This table holds calculated density and lattice parameter a for 9 crystals of space group P-4m2 that contain nitrogen. The method is LDA, and the program is SIESTA 5.4.2. The mean atomic mass is derived from the formula alone.

```
crystal	mean atomic mass (u)	density (g/cm³)	a (Å)
Al2In4Sb4PN	87.1	5.4	4.25
Ga4Sb3N	82.3	5.9	4.02
Sn2NCl	71.7	5.7	3.32
LiCuPbN2	61.1	8.1	3.74
Zr2Mn3Fe3N2	54.3	8.4	3.78
GaInN2	53.1	6.7	3.32
Sc2AlInN4	36.0	4.5	3.38
ScGaN2	35.7	4.7	3.29
B2PN	16.7	3.3	2.87
```

The largest lattice parameter a belongs to Al2In4Sb4PN (4.25 Å), the smallest to B2PN (2.87 Å). The lattice parameter a is mostly larger where the mean atomic mass is higher. Compare Sn2NCl with Zr2Mn3Fe3N2. With 71.7 u, Sn2NCl has the higher mean atomic mass (against 54.3 u), yet its lattice parameter a of 3.32 Å is smaller than the 3.78 Å of Zr2Mn3Fe3N2.